Results for single layers that contain tellurium: work function and density of states near the Fermi level

The work function and density of states near the Fermi level shown here for 16 single layers that contain tellurium come from PBE calculations run in GPAW. Before these calculations, all structures had been relaxed with PBEsol.

| crystal | work function (eV) | DOS within 0.2 eV of the Fermi level (states/eV per atom) |
|---|---|---|
| NbRuTe4 | 4.217 | 0.236 |
| ZrHfSn2Te8 | 5.009 | 0.312 |
| ReWTe4 | 4.321 | 0.336 |
| ReMoTe4 | 4.361 | 0.361 |
| Ga2Te2Se | 4.841 | 0.374 |
| CoBi2Te4 | 4.106 | 0.384 |
| TaNbSb2Te8 | 4.354 | 0.579 |
| WSnTe4 | 4.703 | 0.590 |
| MnFeTe2 | 4.333 | 0.609 |
| NbWTe4 | 4.819 | 0.636 |
| TaMoTe4 | 4.846 | 0.696 |
| NiBi2Te4 | 4.290 | 0.702 |
| TiWTe4 | 4.878 | 0.708 |
| CrWSn2Te6 | 4.487 | 0.752 |
| FeRuTeC | 4.127 | 0.805 |
| TaNbTe4 | 4.965 | 0.928 |

The highest density of states near the Fermi level in the table belongs to TaNbTe4, at 0.928 states/eV per atom, and the lowest density of states near the Fermi level belongs to NbRuTe4, at 0.236 states/eV per atom. In this table, the density of states near the Fermi level and the work function don't seem to be related in any clear way. The 3 crystals that contain tantalum have a mean density of states near the Fermi level of 0.734 states/eV per atom, the others one of 0.523 states/eV per atom.